Calculated values of refractive index at 589 nm with excitons and exciton binding energy follow for 10 crystals that contain hafnium. Method: G0W0+BSE. Program: VASP. All geometries come from a prior relaxation with r2SCAN.

| crystal | refractive index at 589 nm, with excitons | binding energy of the lowest direct exciton (eV) |
|---|---|---|
| Li2HfF6 (P-31m) | 1.50 | 3.28 |
| HfSiO4 (F-43m) | 1.58 | 1.24 |
| SrHfO3 (I4/mcm) | 1.98 | 0.63 |
| Ca3HfTiO7 (I4mm) | 2.08 | 0.55 |
| HfZnO3 (R-3) | 2.10 | 0.61 |
| Ba2HfTiO6 (P4mm) | 2.18 | 0.66 |
| ZrHf2TiO8 (Immm) | 2.21 | 0.68 |
| HfO2 (Pca2_1) | 2.24 | 0.58 |
| HfSnS4 (I-4) | 2.38 | 0.42 |
| Hf2CN4 (P-3m1) | 2.54 | 0.35 |

- The refractive index at 589 nm with excitons of Hf2CN4 is the highest in the set (2.54). The refractive index at 589 nm with excitons of Li2HfF6 is the lowest (1.50).
- Crystals with a larger exciton binding energy mostly have a lower refractive index at 589 nm with excitons.
- ZrHf2TiO8 and Ca3HfTiO7 go against this. ZrHf2TiO8 has the larger exciton binding energy (0.68 eV against 0.55 eV), yet its refractive index at 589 nm with excitons is higher: 2.21 against 2.08.